For 7 sheets that contain selenium, the effective hole mass and band gap were calculated with optB88-vdW. The program used was SIESTA. The table below shows the results. The crystal structures were relaxed beforehand with a different method, PBE+D3(BJ).

| crystal | form | hole mass (mₑ) | band gap (eV) |
|---|---|---|---|
| GaInSe2 | single layer | 3.04 | 1.648 |
| Hf4Se5S3 | 2 layers | 0.20 | 0.580 |
| Cu2WSe2S2 | single layer | 0.52 | 1.491 |
| WSeS | 4 layers | 0.63 | 0.868 |
| W3MoSe2S6 | 2 layers | 0.94 | 1.138 |
| Bi3SbTe5Se | single layer | 0.46 | 0.972 |
| MoSeS | 2 layers | 1.16 | 1.099 |

As a rule of thumb for this table, the larger the effective hole mass, the larger the band gap. Not every pair of crystals follows it. MoSeS and Cu2WSe2S2 do not follow this tendency. MoSeS has the larger effective hole mass (1.16 mₑ against 0.52 mₑ), but its band gap is smaller (1.099 eV against 1.491 eV). Among these crystals, the band gap ranges from 0.580 eV for Hf4Se5S3 to 1.648 eV for GaInSe2.